For 12 crystals of space group R3m, the density and volume per atom were calculated with PBE using CP2K and are given below. The column with the mean atomic mass follows from the formula alone.

| crystal | density (g/cm³) | mean atomic mass (u) | volume per atom (Å³) |
|---|---|---|---|
| Al2O3 | 3.6 | 20 | 9.29 |
| MgZn3SeS3 | 3.7 | 49 | 21.94 |
| CaTiO3 | 3.8 | 27 | 11.96 |
| Si3Ge4 | 4.0 | 54 | 22.37 |
| Si2SnC | 4.2 | 47 | 18.53 |
| SiGe2Sn | 4.7 | 73 | 26.00 |
| CoNiRu2Si8 | 5.3 | 45 | 14.14 |
| CdHgS2 | 5.9 | 94 | 26.69 |
| Ti2NbN2 | 6.1 | 43 | 11.73 |
| Tl3AsS3 | 6.4 | 112 | 29.19 |
| HfTi3As3C | 7.2 | 70 | 16.11 |
| HfZnO2F2 | 7.7 | 52 | 11.34 |

As a tendency, the mean atomic mass is higher for the crystals with a larger volume per atom. CoNiRu2Si8 and HfZnO2F2 run against this tendency. The volume per atom is 14.14 Å³ for CoNiRu2Si8 and 11.34 Å³ for HfZnO2F2, but the mean atomic mass of CoNiRu2Si8, 45 u, is lower than that of HfZnO2F2, 52 u. HfTi3As3C and MgZn3SeS3 form another exception. Although MgZn3SeS3 has the larger volume per atom of the two, at 21.94 Å³ compared with 16.11 Å³, its mean atomic mass of 49 u is lower than the 70 u of HfTi3As3C. The volume per atom ranges from 9.29 Å³ for Al2O3 to 29.19 Å³ for Tl3AsS3. Averaged over the 3 crystals that contain sulfur, the volume per atom is 25.94 Å³, compared with 15.72 Å³ for the rest.

Calculations with PBE typically give slightly larger volumes than measurement, and correspondingly slightly lower densities.